The table lists 13 crystals of space group P3m1 that contain nitrogen with their elastic constant C44, density and lattice parameter a, calculated with PBEsol in VASP 6.6.1.

```
crystal    C44 (GPa)  density (g/cm³)  a (Å)
AlIn2N3        52.75             6.00  3.377
ZrWN          111.12            11.65  3.134
Hf2WCN2       141.38            14.35  2.995
AlGa2P2N       44.56             3.90  3.639
AlGa2PN2       57.42             4.56  3.358
ZrMoN          86.06             8.07  3.153
AlB2N3        143.15             3.40  2.746
ScAl5N6        65.89             3.30  3.141
TiTa3N2       120.37            13.25  3.051
Ga2InAsN2      43.85             6.09  3.547
In2PN          26.67             5.66  3.819
AlGa2As2N      38.83             4.98  3.706
Ta3VN2        120.24            13.71  3.039
```

Of all entries, AlB2N3 has the highest elastic constant C44 (143.15 GPa) and In2PN has the lowest (26.67 GPa). Comparing any two crystals, the one with the higher elastic constant C44 usually has the smaller lattice parameter a. The tendency does not hold for AlGa2P2N and Ga2InAsN2. Although AlGa2P2N has the higher elastic constant C44, 44.56 GPa compared with 43.85 GPa, its lattice parameter a of 3.639 Å is larger than the 3.547 Å of Ga2InAsN2. A mean elastic constant C44 of 41.09 GPa holds for the 3 crystals that contain indium, against 92.90 GPa for the rest.